**Crystals of space group R32 that contain molybdenum: maximum zone-centre phonon frequency without LO shift, longitudinal speed of sound and lattice parameter c**

The unnamed code was used with PBEsol to calculate the maximum zone-centre phonon frequency without LO shift, longitudinal speed of sound and lattice parameter c of the 7 crystals of space group R32 that contain molybdenum tabulated below.

```
crystal    max. phonon at Γ, no LO shift (cm⁻¹)  longitudinal speed of sound (km/s)    c (Å)
W5Mo3                                       278                                 5.4   8.6923
Ti3Al2Mo3                                   337                                 6.2   8.5615
Al2Ru3Mo3                                   342                                 6.3   8.3688
Al2W3Mo3                                    354                                 6.0   8.5485
Al5Mo                                       405                                 7.6  13.0870
TaMo2N3                                     561                                 7.5   8.4930
VMo2N3                                      610                                 9.0   8.2624
```

In most cases, the entries with a higher longitudinal speed of sound are also those with a higher maximum zone-centre phonon frequency without LO shift. Ti3Al2Mo3 and Al2W3Mo3 go against this tendency. The longitudinal speed of sound of Ti3Al2Mo3 is higher (6.2 km/s compared with 6.0 km/s), but its maximum zone-centre phonon frequency without LO shift, at 337 cm⁻¹, is lower than the 354 cm⁻¹ of Al2W3Mo3. VMo2N3 has the highest longitudinal speed of sound of all entries, at 9.0 km/s. At the other end is W5Mo3, with 5.4 km/s.